Calculated values (RPBE, SIESTA 5.4.2) of the volumes per atom are listed for 17 crystals that contain silicon. The mean atomic mass is not a calculated result. It follows from the formula. Some of these crystals exist only on paper, and calculations of this kind do not show which of them can be made.

```
crystal,mean atomic mass (u),volume per atom (Å³)
SiO2 (P6_3/mmc),20.0,17.766
Si3GeO8 (C2),23.7,14.655
FeNiRuSi6 (Imm2),42.7,13.995
HfSiCN (P4/mmm),58.1,11.601
SiO2 (fluorite),20.0,8.246
NiSi (CsCl type),43.4,11.762
NiPtRuSi6 (Imm2),58.2,15.224
Ta3NiSi4 (Pm),89.2,15.003
Ni2SiGe (Pmc2_1),54.5,13.321
SiO2 (P3_121),20.0,13.119
Si5Ge6Pb (P3m1),65.3,24.695
SiO2 (C222_1),20.0,15.069
CaSi (Cmcm),34.1,24.410
SiC (NiAs type),20.0,8.668
ZrV3Si4 (Pm),44.5,14.728
TiSiO4 (P321),23.3,19.457
ZrSi3C4 (R3m),27.9,12.148
```

No clear link between volume per atom and mean atomic mass is visible here. Of the crystals, 3 contain carbon. Their mean volume per atom is 10.806 Å³, against 15.818 Å³ for the others. Though NiPtRuSi6 and Ta3NiSi4 differ little in volume per atom (15.224 Å³ against 15.003 Å³), their mean atomic masses differ clearly (58.2 u against 89.2 u). Volume per atom: maximum 24.695 Å³ (Si5Ge6Pb), minimum 8.246 Å³ (SiO2 (fluorite)).